# Computed effective electron mass, static permittivity and band gap, crystals that contain cadmium

Calculated effective electron mass, static permittivity and band gap for 6 crystals that contain cadmium are tabulated here. Method: LDA, program: Quantum ESPRESSO. The atomic mass column is taken from the formula and was not calculated.

```
crystal,structure,electron mass (mₑ),static relative permittivity,mean atomic mass (u),band gap (eV)
CdF2,fluorite,0.367,7.64,50.1,2.9
Ba3CdF8,Pm-3m,0.513,8.56,56.4,4.5
BaCd3F8,Pm-3m,0.414,8.66,52.2,3.2
Be3CdSe3S,R3m,0.734,8.88,51.1,2.5
CdZnS2,P-4m2,0.136,9.43,60.5,1.3
Al2CdTe4,I-4,0.294,11.01,96.7,1.5
```

In most cases a higher static permittivity comes with a smaller band gap. Ba3CdF8 and CdF2 run against this: Ba3CdF8 has the higher static permittivity (8.56 against 7.64), yet its band gap is larger, 4.5 eV against 2.9 eV. The static permittivity of Ba3CdF8 is 8.56, that of BaCd3F8 is 8.66, nearly the same. The band gap is 4.5 eV for Ba3CdF8 but 3.2 eV for BaCd3F8.